This table gives volume per atom and density of states near the Fermi level for 8 crystals that contain zirconium. The values are not measured. They were calculated with PBE, using VASP 6.6.1.

| crystal | volume per atom (Å³) | DOS within 0.2 eV of the Fermi level (states/eV per atom) |
|---|---|---|
| ZrCoSi2Ge2 (R3m) | 16.593 | 0.301 |
| ZrTi2V2N5 (Immm) | 9.820 | 0.612 |
| ZrS (rock salt) | 17.861 | 0.714 |
| MgZr (WC type) | 22.330 | 0.654 |
| ZrAlWC (P6_3mc) | 15.066 | 0.472 |
| ZrHfN2 (Pmma) | 11.907 | 0.273 |
| ZrTaN2 (P4/mmm) | 11.404 | 0.415 |
| ZrTaNbSe6 (P3m1) | 21.232 | 0.398 |

Knowing the volume per atom of a crystal in this table does not tell us much about its density of states near the Fermi level. ZrS has the highest density of states near the Fermi level, 0.714 states/eV per atom. ZrHfN2 has the lowest, 0.273 states/eV per atom.